### Data on crystals of two elements: formation energy, mean nearest-neighbour distance and density

The table below gives the formation energy, mean nearest-neighbour distance and density of 19 crystals of two elements, calculated with PET-OMat-S in UPET. Mean atomic masses are taken from the formulae and do not come from the calculations.

```
crystal	formation energy (eV/atom)	mean nearest-neighbour distance (Å)	mean atomic mass (u)	density (g/cm³)
Ni3Se2 (R32)	-0.255	2.375	67	7.30
RuRe (P-3m1)	-0.035	2.670	144	16.54
HfAg3 (P6_3/mmc)	0.128	2.937	126	11.04
InAg3 (C2/m)	-0.016	2.889	110	9.45
ZnPt (P4/mmm)	-0.567	2.690	130	14.79
MgSe (wurtzite)	-1.255	2.595	52	3.18
ZrAg (R-3m)	0.063	3.019	100	8.17
AuPt7 (Fm-3m)	0.023	2.819	195	20.48
Zn2Sb (P4/nmm)	0.118	2.740	84	7.08
LaRh5 (P6/mmm)	-0.305	2.721	109	10.26
NbN (wurtzite)	-0.722	1.996	53	6.61
CdTe (P3_121)	-0.364	2.895	120	6.17
InN (zinc blende)	0.037	2.187	64	6.64
Ge9C (Imm2)	0.211	2.302	67	5.24
TaNi3 (I4/mmm)	-0.349	2.568	89	12.04
ZrGe (Pnma)	-0.805	2.717	82	7.13
TaSi2 (P6_422)	-0.467	2.586	79	8.93
Cu2Ge (P-62m)	0.060	2.537	67	8.19
Mn2Ni (I4/mmm)	0.011	2.485	56	8.24
```

At 20.48 g/cm³, the density of AuPt7 is the highest in the table. The density of MgSe, at 3.18 g/cm³, is the lowest. On the whole, a higher density goes with a higher mean atomic mass.

The tendency does not hold for Mn2Ni and CdTe. Here the crystal with the higher density, Mn2Ni (8.24 g/cm³ against 6.17 g/cm³), has the lower mean atomic mass (56 u against 120 u). With a volume per atom of 32.32 Å³ against 11.32 Å³ for Mn2Ni, CdTe ends up the less dense of the pair despite its heavier atoms. Because density is mean atomic mass divided by volume per atom, the extra room accounts for this entirely.